Density of states near the Fermi level, maximum atomic spin moment and degree of spin polarisation near the Fermi level computed for crystals that contain sulfur

For 9 crystals that contain sulfur, density of states near the Fermi level, maximum atomic spin moment and degree of spin polarisation near the Fermi level were calculated with rev-vdW-DF2 using VASP 6.6.1. The results are given below. Structures used in these calculations had been relaxed with PBE+D3(BJ). The mean atomic mass is not a calculated result. It follows directly from the chemical formula.

| crystal | structure | DOS within 0.2 eV of the Fermi level (states/eV per atom) | max. spin moment of an atom (μB) | degree of spin polarisation (%) | mean atomic mass (u) |
|---|---|---|---|---|---|
| Cr2MoS6 | C2/m | 0.5 | 1.4 | 35.01 | 43.59 |
| VWSe2S2 | P3m1 | 0.3 | 0.7 | 32.74 | 76.14 |
| VMoS4 | P-6m2 | 0.4 | 0.6 | 31.95 | 45.86 |
| VS2 | P6_3/mmc | 0.6 | 0.7 | 29.65 | 38.35 |
| VMoSeS3 | P3m1 | 0.3 | 0.7 | 24.33 | 53.67 |
| VCrS4 | P-6m2 | 0.4 | 0.5 | 17.63 | 38.53 |
| NbVSnS6 | Cm | 0.5 | 0.7 | 10.61 | 50.55 |
| VReSeS3 | P3m1 | 0.8 | 0.4 | 6.27 | 68.72 |
| ReWSeS3 | P3m1 | 0.6 | 0.2 | 5.56 | 90.87 |

- Degree of spin polarisation near the Fermi level ranges from 5.56 % for ReWSeS3 to 35.01 % for Cr2MoS6.
- The data show a tendency for a larger maximum atomic spin moment to go with a higher degree of spin polarisation near the Fermi level.
- Compare NbVSnS6 (maximum atomic spin moment 0.7 μB, degree of spin polarisation near the Fermi level 10.61 %) with VMoS4 (maximum atomic spin moment 0.6 μB, degree of spin polarisation near the Fermi level 31.95 %). Here the crystal with the larger maximum atomic spin moment has the lower degree of spin polarisation near the Fermi level.
- Averaged over the 3 crystals that contain molybdenum, the degree of spin polarisation near the Fermi level is 30.43 %. Averaged over the rest, it is 17.08 %.